### Summary of minimum direct gap and formation energy for crystals that contain titanium

For 14 crystals that contain titanium, the minimum direct gap and formation energy were calculated in SIESTA with LDA, and the table collects the results.

```
crystal	minimum direct gap (eV)	formation energy (eV/atom)
CdTiO3 (Pmc2_1)	2.242	-2.7075
TiZnBr6 (R-3)	1.141	-1.3540
TiSiC2 (R3m)	1.335	-0.0872
TiSiC2 (P6_3mc)	1.147	-0.0903
TiSnPb2O6 (I4mm)	2.611	-2.2159
TiPN3 (Amm2)	0.437	-1.3156
CdTiO3 (R-3)	3.164	-2.7106
MgTiGaIr (F-43m)	1.209	-0.5994
ZrTiPb2O6 (I4mm)	2.480	-2.8196
TiGeO4 (P-4m2)	1.816	-2.5732
ZrTi2Pb3O9 (Cmmm)	2.058	-2.7547
ZrTiO4 (P2_1)	2.597	-3.8001
HfTi3O8 (C2/m)	1.933	-3.7269
CdTiO3 (Pnma)	2.205	-2.7075
```

At the top of the range in minimum direct gap stood CdTiO3 (R-3) with 3.164 eV, and at the bottom TiPN3 with 0.437 eV. Crystals with a higher formation energy mostly had a smaller minimum direct gap. TiSnPb2O6 and HfTi3O8 went against this. TiSnPb2O6 had the higher formation energy, -2.2159 eV/atom against -3.7269 eV/atom, but its minimum direct gap, 2.611 eV, was larger than the 1.933 eV of HfTi3O8. A further exception appeared when TiSiC2 (R3m) was compared with TiZnBr6. Despite the higher formation energy of TiSiC2 (R3m) (-0.0872 eV/atom, against -1.3540 eV/atom for TiZnBr6), the minimum direct gap of TiSiC2 (R3m) came out larger: 1.335 eV for TiSiC2 (R3m) and 1.141 eV for TiZnBr6. Taken as a group, the 9 crystals that contain oxygen averaged 2.345 eV in minimum direct gap, the remaining ones 1.054 eV.